For 7 crystals of three elements, the density of states near the Fermi level and Fermi velocity were calculated with LDA, using SIESTA. The values are given in the table below. The crystal structures had been relaxed with rev-vdW-DF2 before these calculations.

```
crystal          DOS within 0.2 eV of the Fermi level (states/eV per atom)  mean Fermi velocity (×10⁵ m/s)
Fe2SeS (P4mm)                                                        0.633                           2.747
CuSnO2 (P4mm)                                                        0.458                           3.014
GaInO2 (P4mm)                                                        0.255                           2.654
MnSnN2 (P3m1)                                                        0.491                           2.846
CsGaO2 (P4/mmm)                                                      0.235                           3.184
Mn2PI (P3m1)                                                         1.204                           1.423
KGaO2 (P4/mmm)                                                       0.170                           3.100
```

Of the crystals listed, Mn2PI has the highest density of states near the Fermi level, at 1.204 states/eV per atom, and KGaO2 the lowest, at 0.170 states/eV per atom. Crystals with a higher density of states near the Fermi level mostly have a lower Fermi velocity. MnSnN2 and GaInO2 run against this tendency. Although MnSnN2 has the higher density of states near the Fermi level (0.491 states/eV per atom, compared with 0.255 states/eV per atom for GaInO2), its Fermi velocity of 2.846 ×10⁵ m/s is higher than the 2.654 ×10⁵ m/s of GaInO2. Taken together, the 4 crystals that contain oxygen give a mean density of states near the Fermi level of 0.280 states/eV per atom, the remaining ones a mean of 0.776 states/eV per atom.